Calculated maximum zone-centre phonon frequency without LO shift and transverse speed of sound of crystals that contain gallium

For 12 crystals that contain gallium, the maximum zone-centre phonon frequency without LO shift and transverse speed of sound were calculated with PBEsol using VASP, and the results are collected in the following table.

```
crystal,structure,"max. phonon at Γ, no LO shift (cm⁻¹)",transverse speed of sound (km/s)
GaIn4Sb2P3,R3m,312,2.17
GaSb3P4,Cm,301,2.29
Ga12Mo,Im-3,211,2.49
GaBi,zinc blende,180,1.71
ScGaIn2O6,P-6m2,645,3.33
Ga4Sb2AsP,Pm,340,2.67
Ga2Te5,I4/m,227,1.80
Al3Ga,Cmmm,334,2.36
Ga3In2As5,Cm,255,2.53
GaIn3Cd2O8,R-3m,603,2.65
AlGaIn2O6,R3,652,3.58
AlGaBiAs,I2_12_12_1,342,2.25
```

Sorting the crystals by maximum zone-centre phonon frequency without LO shift reveals a general tendency for the transverse speed of sound to be higher where the maximum zone-centre phonon frequency without LO shift is higher. The trend does not hold for every pair. For GaIn4Sb2P3 the maximum zone-centre phonon frequency without LO shift is 312 cm⁻¹, higher than the 211 cm⁻¹ of Ga12Mo, but the transverse speed of sound of GaIn4Sb2P3 is 2.17 km/s, which is lower than the 2.49 km/s found for Ga12Mo. Separating the table into the 3 crystals that contain oxygen and the rest gives mean values of the maximum zone-centre phonon frequency without LO shift of 633 cm⁻¹ and 278 cm⁻¹ respectively.